### Calculated values of outward shift of the neighbours, defect formation energy and maximum shift of a host atom: point defects in crystals that contain thallium

For each of the 8 point defects in crystals that contain thallium below, the outward shift of the neighbours, defect formation energy and maximum shift of a host atom were calculated with PET-OMAD-S, using UPET.

```
crystal   crystal structure                                                                  defect  mean outward shift of neighbours (Å)  defect formation energy (eV)  max. shift of a host atom (Å)
TlCu2Te2             I4/mmm                                     Tl-on-Cu antisite, cell of 25 atoms                                  0.19                           0.9                           0.30
Ti3TlC                Pm-3m                                             C vacancy, cell of 34 atoms                                 −0.02                           2.6                           0.02
TlSbPBr                 R3m                                            Sb vacancy, cell of 27 atoms                                  0.11                           2.0                           0.14
Li3TlTe3              Pm-3m                                            Te vacancy, cell of 27 atoms                                  0.19                          −0.1                           0.28
GaTlAsP                 R3m                                     As-on-Ga antisite, cell of 28 atoms                                  0.07                           1.6                           0.12
TlPt5Si              P4/mmm  Tl vacancy, +2.25% biaxial strain in the (001) plane, cell of 27 atoms                                 −0.07                           2.3                           0.10
InTlS2                 R-3m                                     In-on-Tl antisite, cell of 28 atoms                                 −0.02                           0.3                           0.02
Tl2Au                I4/mcm                                            Au vacancy, cell of 23 atoms                                 −0.08                           0.2                           0.09
```

Where the outward shift of the neighbours is larger, the maximum shift of a host atom is usually larger too, although the relation is not strict. The tendency does not hold for the C vacancy in Ti3TlC and the Tl vacancy in TlPt5Si. Although the C vacancy in Ti3TlC has a larger outward shift of the neighbours (−0.02 Å, against −0.07 Å for the Tl vacancy in TlPt5Si), its maximum shift of a host atom of 0.02 Å is smaller than the 0.10 Å of the Tl vacancy in TlPt5Si. Only neutral defects are considered, and the pure elements serve as the source and sink of atoms for their energies.